Calculated values of the maximum atomic spin moment and Fermi velocity are presented for 10 crystals of three elements. The calculations were carried out with FLEUR at the LDA level. Prior to these calculations, all structures were relaxed using PBEsol.

\begin{tabular}{lrr}
\hline
crystal & max. spin moment of an atom (μB) & mean Fermi velocity (×10⁵ m/s) \\
\hline
TbInAu2 (Heusler) & 5.8 & 1.502 \\
AlCoNi (half-Heusler) & 1.1 & 1.605 \\
TiGaFe2 (Heusler) & 0.5 & 1.957 \\
SrNiO2 (P4/mmm) & 0.4 & 2.200 \\
MnCoS (half-Heusler) & 3.1 & 2.481 \\
Al2CoNi (P4/mmm) & 0.0 & 3.866 \\
MnCu2Sb (Heusler) & 3.4 & 4.068 \\
TlFeCo2 (Heusler) & 2.8 & 4.419 \\
MnCo2Pb (Heusler) & 3.1 & 5.025 \\
CrTlTe2 (P4/mmm) & 4.0 & 6.161 \\
\hline
\end{tabular}

Of the crystals considered, CrTlTe2 has the highest Fermi velocity, at 6.161 ×10⁵ m/s, whereas TbInAu2 has the lowest, at 1.502 ×10⁵ m/s. The Fermi velocity and the maximum atomic spin moment do not appear to be related in any systematic way here.